Crystals of three elements: calculated degree of spin polarisation near the Fermi level, maximum atomic spin moment and density of states near the Fermi level

The values in this table were calculated, not taken from elsewhere: degree of spin polarisation near the Fermi level, maximum atomic spin moment and density of states near the Fermi level for 10 crystals of three elements, from LDA runs in Quantum ESPRESSO. The crystal structures had been relaxed with r2SCAN before these calculations.

| crystal | degree of spin polarisation (%) | max. spin moment of an atom (μB) | DOS within 0.2 eV of the Fermi level (states/eV per atom) |
|---|---|---|---|
| Co6WMo (P-6m2) | 0.8 | 0.25 | 0.939 |
| K2IrF6 (P-3m1) | 95.4 | 0.48 | 0.803 |
| BaCrO3 (cubic perovskite) | 80.0 | 1.54 | 0.785 |
| TiTaO4 (I-4m2) | 81.4 | 0.48 | 0.752 |
| Fe3SO6 (R3) | 75.6 | 3.20 | 0.749 |
| Fe3CoB4 (Pm) | 70.0 | 1.28 | 0.701 |
| SrNi2O3 (Cmmm) | 27.9 | 0.27 | 0.692 |
| MnCo2Pb (Heusler) | 56.0 | 3.23 | 0.410 |
| MnCo2Sn (Heusler) | 76.7 | 3.10 | 0.349 |
| AlFeO3 (R3c) | 13.9 | 3.67 | 0.341 |

The density of states near the Fermi level ranged from 0.341 states/eV per atom for AlFeO3 up to 0.939 states/eV per atom for Co6WMo. There was a general tendency for a higher density of states near the Fermi level to go with a smaller maximum atomic spin moment.

This did not hold for BaCrO3 compared with SrNi2O3. With a higher density of states near the Fermi level of 0.785 states/eV per atom against 0.692 states/eV per atom, BaCrO3 still had a larger maximum atomic spin moment, 1.54 μB against 0.27 μB. With almost equal density of states near the Fermi level, 0.752 states/eV per atom for TiTaO4 and 0.749 states/eV per atom for Fe3SO6, the two still differed clearly in maximum atomic spin moment, 0.48 μB against 3.20 μB.